Point defects in crystals that contain tungsten: defect formation energy and outward shift of the neighbours

15 point defects in crystals that contain tungsten were calculated with PET-OMat-S in UPET. The table gives their defect formation energy and outward shift of the neighbours.

| crystal | crystal structure | defect | defect formation energy (eV) | mean outward shift of neighbours (Å) |
|---|---|---|---|---|
| W3Mo5 | Pmmm | Mo vacancy (site 1 of 4), cell of 31 atoms | 2.99 | -0.02 |
| TaCoW2 | F-43m | Ta vacancy, cell of 31 atoms | 2.73 | -0.04 |
| WMo3N4 | P-3m1 | Mo vacancy (site 2 of 2), cell of 31 atoms | -0.11 | 0.01 |
| W2MoSi5Ge | Fmm2 | Si vacancy (next to 3 Ge, 3 Mo, 2 Si and 2 W), cell of 26 atoms | 1.82 | 0.00 |
| HfWCN | P3m1 | C-on-N antisite, cell of 36 atoms | 1.76 | 0.00 |
| W3MoSi7Ge | Pmm2 | Ge-on-W antisite (next to 1 Ge and 9 Si), cell of 24 atoms | 4.80 | 0.07 |
| TaWMo | P3m1 | Mo vacancy, cell of 26 atoms | 3.93 | -0.04 |
| TaWMoN3 | P3m1 | Ta vacancy, cell of 23 atoms | 0.60 | 0.07 |
| TaWSi2C4 | P3m1 | Ta vacancy, cell of 31 atoms | 3.17 | 0.04 |
| AlWBi | I4mm | Al vacancy, cell of 26 atoms | 0.97 | 0.00 |
| Al5CuWMo | P4/mmm | Al-on-Cu antisite, cell of 32 atoms | -0.73 | 0.02 |
| HfW2 | cubic Laves | Hf vacancy, cell of 23 atoms | 4.94 | 0.00 |
| Zr3W2Si3 | P6_3/mcm | Zr-on-W antisite, cell of 32 atoms | -0.60 | 0.05 |
| TaWC | P3m1 | Ta vacancy, cell of 26 atoms | 3.67 | 0.02 |
| TaW2Mo2N5 | P3m1 | Mo vacancy (site 2 of 2), cell of 39 atoms | -0.60 | 0.01 |

Outward shift of the neighbours and defect formation energy look unrelated across these entries.